Table of Debye temperature and maximum zone-centre phonon frequency without LO shift for crystals of space group Cmmm

Listed are 6 crystals of space group Cmmm. For each, Debye temperature and maximum zone-centre phonon frequency without LO shift were calculated with MACE-MPA-0, using MACE.

| crystal | elastic Debye temperature (K) | max. phonon at Γ, no LO shift (cm⁻¹) |
|---|---|---|
| LaBi2 | 131.11 | 105 |
| Hf3TiGe4 | 277.79 | 217 |
| Hf3TiSi4 | 311.57 | 349 |
| Mg7ZnSe8 | 364.18 | 299 |
| Hf3TiC4 | 610.23 | 729 |
| InPO4 | 649.42 | 795 |

A higher maximum zone-centre phonon frequency without LO shift mostly goes with a higher Debye temperature. Hf3TiSi4 and Mg7ZnSe8 do not follow this tendency. The maximum zone-centre phonon frequency without LO shift of Hf3TiSi4 is higher (349 cm⁻¹ vs. 299 cm⁻¹), yet its Debye temperature is lower than that of Mg7ZnSe8 (311.57 K vs. 364.18 K). The largest value of Debye temperature belongs to InPO4 (649.42 K), the smallest to LaBi2 (131.11 K).